**Results for films that contain nitrogen: surface energy and mean nearest-neighbour distance**

Below are 7 films that contain nitrogen, each with its surface energy and mean nearest-neighbour distance as calculated with PET-OMAD-S in UPET 0.3.1.

```
crystal	crystal structure	film	surface energy (J/m²)	mean nearest-neighbour distance (Å)
InBSbN(11-20)	P3m1	3.6 Å	0.4	1.7737
GaAlN2(11-20)	P3m1	9.4 Å	2.1	1.8652
HfTiTaN3(11-20)	P3m1	9.2 Å	2.5	2.0823
Sc4InN5(100)	I4/m	7.2 Å	1.6	2.0969
ZrMoN2(11-20)	P-6m2	8.8 Å	2.3	2.1037
TaNbN2(10-10)	P-3m1	10.0 Å	2.0	2.1520
InN(001)	rock salt	13.9 Å	0.8	2.3113
```

Sorting by mean nearest-neighbour distance leaves the surface energy without a recognizable pattern. Of all entries, HfTiTaN3(11-20) reaches the highest surface energy (2.5 J/m²), while InBSbN(11-20) shows the lowest (0.4 J/m²).